Crystals that contain zirconium and their effective electron mass, minimum direct gap and formation energy

Below are 15 crystals that contain zirconium with their effective electron mass, minimum direct gap and formation energy. The values come from calculations with r2SCAN+rVV10, run in the unnamed code. The calculations do not give the mean atomic mass. The formula does.

\begin{tabular}{lrrrrr}
\hline
crystal & structure & electron mass (mₑ) & minimum direct gap (eV) & mean atomic mass (u) & formation energy (eV/atom) \\
\hline
Sr2ZrHfO6 & Fm-3m & 0.500 & 4.11 & 54.1 & -3.6399 \\
Sr2ZrHfO6 & P4mm & 0.576 & 4.32 & 54.1 & -3.6396 \\
SrCaZr2O6 & Cmmm & 0.549 & 3.90 & 40.6 & -3.5999 \\
BaZr2PbO6 & Pmm2 & 0.713 & 4.09 & 62.3 & -3.2095 \\
BaZr2PbO6 & P4/mmm & 0.872 & 3.92 & 62.3 & -3.1910 \\
Sr2ZrSnO6 & P4mm & 0.335 & 3.84 & 48.1 & -3.0771 \\
ZrSi3O8 & P3m1 & 0.733 & 4.86 & 25.3 & -3.0340 \\
Ca2ZrGeO6 & Amm2 & 0.437 & 4.10 & 34.0 & -2.9765 \\
Mg2ZrTiO6 & P4/mmm & 0.319 & 1.85 & 28.4 & -2.7503 \\
Sr2ZrPbO6 & P4mm & 0.252 & 1.87 & 57.0 & -2.7482 \\
PbZrO3 & cubic perovskite & 0.284 & 2.84 & 69.3 & -2.7122 \\
MgZrGe2O5 & P3m1 & 0.675 & 1.51 & 37.9 & -2.0620 \\
ZrSn2Pb3O9 & P-3m1 & 0.312 & 3.13 & 72.9 & -2.0160 \\
ZrPdS4 & P2/m & 0.384 & 0.69 & 54.3 & -1.0140 \\
ZrSi6C7 & R3m & 0.873 & 1.23 & 24.6 & -0.2457 \\
\hline
\end{tabular}

The formation energy and the minimum direct gap tend to move in opposite directions. A higher formation energy mostly goes with a smaller minimum direct gap. One exception is ZrSi3O8. It has a higher formation energy than SrCaZr2O6 (-3.0340 eV/atom against -3.5999 eV/atom), but a larger minimum direct gap (4.86 eV against 3.90 eV). The largest value of the minimum direct gap is 4.86 eV, for ZrSi3O8. The smallest is 0.69 eV, for ZrPdS4.